We calculated the band gaps of 8 crystals of four elements with r2SCAN+D4. The calculations were run in VASP 6.6.1, and the results are collected in the table below. Before these calculations, the structures had been relaxed with another method, LDA. The mean atomic mass is not a result of the calculations. It follows directly from the chemical formula.

```json
[
  {"crystal": "Al2GaInO6", "structure": "Cm", "band gap (eV)": 3.429, "mean atomic mass (u)": 33.45},
  {"crystal": "Ag2SiTeO6", "structure": "R3", "band gap (eV)": 0.979, "mean atomic mass (u)": 46.74},
  {"crystal": "AlIn3As3P", "structure": "R3m", "band gap (eV)": 0.938, "mean atomic mass (u)": 78.40},
  {"crystal": "LuZn3As2P", "structure": "P-6m2", "band gap (eV)": 1.208, "mean atomic mass (u)": 78.85},
  {"crystal": "In2Ag2Se3S", "structure": "C2", "band gap (eV)": 0.481, "mean atomic mass (u)": 89.29},
  {"crystal": "GaInAg2Te4", "structure": "Ama2", "band gap (eV)": 0.000, "mean atomic mass (u)": 113.84},
  {"crystal": "GaInAg2Te4", "structure": "I-4", "band gap (eV)": 0.757, "mean atomic mass (u)": 113.84},
  {"crystal": "Zn3Hg2Te4Se", "structure": "Imm2", "band gap (eV)": 0.636, "mean atomic mass (u)": 118.67}
]
```

- Among these crystals the band gap is largest for Al2GaInO6 and smallest for GaInAg2Te4 (Ama2), with values of 3.429 eV and 0.000 eV.
- Broadly, the band gap moves against the mean atomic mass: a higher mean atomic mass mostly goes with a smaller band gap.
- GaInAg2Te4 (I-4) and In2Ag2Se3S show an exception. The mean atomic mass is higher for GaInAg2Te4 (I-4) (113.84 u, against 89.29 u for In2Ag2Se3S), yet the band gap of GaInAg2Te4 (I-4) is larger: 0.757 eV against 0.481 eV.